I calculated the density, density of states near the Fermi level and mean nearest-neighbour distance of 7 crystals of space group Pm-3n with PBE in SIESTA. The results are in the table. Volumes from PBE are usually slightly larger than measured ones, which makes the densities slightly too low.

| crystal | density (g/cm³) | DOS within 0.2 eV of the Fermi level (states/eV per atom) | mean nearest-neighbour distance (Å) |
|---|---|---|---|
| Na | 1.03 | 0.44 | 3.429 |
| V3Al | 5.34 | 1.95 | 2.481 |
| NbGe3 | 7.28 | 1.12 | 2.684 |
| Ti3Pt | 8.75 | 1.24 | 2.598 |
| Mo3Ge | 9.73 | 0.54 | 2.560 |
| Nb3Ir | 11.35 | 0.67 | 2.659 |
| Ta3Sb | 14.72 | 0.37 | 2.735 |

- On the whole, the density of states near the Fermi level is lower where the mean nearest-neighbour distance is larger.
- An exception is NbGe3: its mean nearest-neighbour distance is larger than that of Mo3Ge (2.684 Å against 2.560 Å), yet its density of states near the Fermi level is higher (1.12 states/eV per atom against 0.54 states/eV per atom).
- Of the crystals in the table, Na has the largest mean nearest-neighbour distance, 3.429 Å, and V3Al the smallest mean nearest-neighbour distance, 2.481 Å.